### Density of states near the Fermi level, maximum shift of a host atom and outward shift of the neighbours for a set of titanium vacancies: calculated values

Calculations with PBEsol in VASP were carried out for 19 titanium vacancies. The table gives the resulting density of states near the Fermi level, maximum shift of a host atom and outward shift of the neighbours.

| crystal | crystal structure | defect | DOS within 0.4 eV of the Fermi level (states/eV per atom) | max. shift of a host atom (Å) | mean outward shift of neighbours (Å) |
|---|---|---|---|---|---|
| Ti2Ni | antifluorite | Ti vacancy, cell of 23 atoms | 1.540 | 0.19 | 0.11 |
| Zr3Hf2TiN6 | P3m1 | Ti vacancy, cell of 47 atoms | 0.295 | 0.10 | 0.10 |
| ZrHfTiN3 | P3m1 | Ti vacancy, cell of 23 atoms | 0.296 | 0.09 | 0.09 |
| TiH | rock salt | Ti vacancy, cell of 53 atoms | 0.849 | 0.09 | 0.09 |
| ZrTi2CN2 | I4mm | Ti vacancy (next to 4 C and 2 N), cell of 29 atoms | 0.279 | 0.17 | 0.08 |
| HfTi4N5 | C2/m | Ti vacancy (site 2 of 2), cell of 29 atoms | 0.330 | 0.12 | 0.08 |
| Hf2TiC3 | P-3m1 | Ti vacancy, cell of 23 atoms | 0.284 | 0.08 | 0.08 |
| TiTaNb2C2 | P3m1 | Ti vacancy, cell of 23 atoms | 0.568 | 0.08 | 0.08 |
| TiNbC2 | R-3m | Ti vacancy, cell of 27 atoms | 0.275 | 0.08 | 0.06 |
| TiTaNbC3 | Pm | Ti vacancy (site 2 of 2), cell of 23 atoms | 0.272 | 0.07 | 0.06 |
| TiTa2C3 | I4/mmm | Ti vacancy, cell of 29 atoms | 0.261 | 0.08 | 0.06 |
| Ti2CN | P4/mmm | Ti vacancy (next to 4 C and 2 N), +1% biaxial strain in the (001) plane, cell of 31 atoms | 0.281 | 0.07 | 0.06 |
| TiMo3N4 | P6_3/mmc | Ti vacancy, cell of 31 atoms | 0.435 | 0.09 | 0.04 |
| TiAl | WC type | Ti vacancy, cell of 35 atoms | 1.034 | 0.06 | 0.03 |
| TiRu | CsCl type | Ti vacancy, cell of 31 atoms | 0.382 | 0.08 | 0.02 |
| ZrTiSi2 | P2_1/m | Ti vacancy, cell of 31 atoms | 0.447 | 0.11 | −0.06 |
| TiCu4As2P2 | P4/mmm | Ti vacancy, cell of 35 atoms | 0.396 | 1.05 | −0.07 |
| HfTiSi2 | Pmn2_1 | Ti vacancy, cell of 31 atoms | 0.413 | 0.13 | −0.08 |
| TiNiSi2 | P4/mmm | Ti vacancy, cell of 31 atoms | 0.510 | 0.12 | −0.12 |

In this table, the density of states near the Fermi level shows no clear dependence on the outward shift of the neighbours. The largest outward shift of the neighbours in the table belongs to the Ti vacancy in Ti2Ni (0.11 Å), the smallest to the Ti vacancy in TiNiSi2 (−0.12 Å). Averaged over the 3 crystals that contain silicon, the outward shift of the neighbours is −0.09 Å. For the others, the average is 0.06 Å.